# Band gaps of crystals that contain phosphorus

The band gaps shown here for 17 crystals that contain phosphorus were obtained by calculation, with PBE+D3 as the method and GPAW as the program. The structures used here were not relaxed with the same method. They had been relaxed earlier with PBE. The mean atomic mass is not a calculated result. It follows directly from the formula.

| crystal | structure | mean atomic mass (u) | band gap (eV) |
|---|---|---|---|
| GaInSbP | R3m | 84.32 | 0.00 |
| AlGa2As2P | P3m1 | 57.87 | 0.81 |
| GaIn3P4 | P-43m | 67.26 | 0.63 |
| In3SbAsP | P3m1 | 95.35 | 0.00 |
| BaCu2PCl | I4mm | 66.17 | 0.00 |
| BaCa2AsP | P4mm | 64.68 | 1.65 |
| BaCu2PI | I4mm | 84.46 | 0.26 |
| AlGaIn6P8 | P1 | 64.59 | 0.76 |
| Ga4Sb3P | Amm2 | 84.39 | 0.00 |
| Al4GaInAs4P2 | Pmm2 | 54.51 | 1.35 |
| AlInP6O18 | P1 | 23.68 | 4.71 |
| Al6SbAs4P | R3 | 51.19 | 1.45 |
| InBSbP | P3m1 | 69.59 | 0.25 |
| AlInSbP | P3m1 | 73.63 | 0.00 |
| In2PN | R3m | 68.66 | 0.00 |
| Al6As5P | Cm | 47.29 | 1.48 |
| Ga3P2N | P3m1 | 47.52 | 0.00 |

If we compare the band gap with the mean atomic mass, the one generally rises as the other falls, though not in every case. The tendency does not always hold. For GaIn3P4 the band gap is 0.63 eV, for Ga3P2N it is 0.00 eV. The mean atomic mass of GaIn3P4 is 67.26 u, which is higher than the 47.52 u of Ga3P2N. Another case runs against the tendency. BaCu2PI has a larger band gap than BaCu2PCl, 0.26 eV compared with 0.00 eV, but its mean atomic mass of 84.46 u is higher than the 66.17 u found for BaCu2PCl. Averaged over the 7 crystals that contain aluminium, the band gap comes to 1.51 eV. For the remaining crystals the mean is 0.28 eV.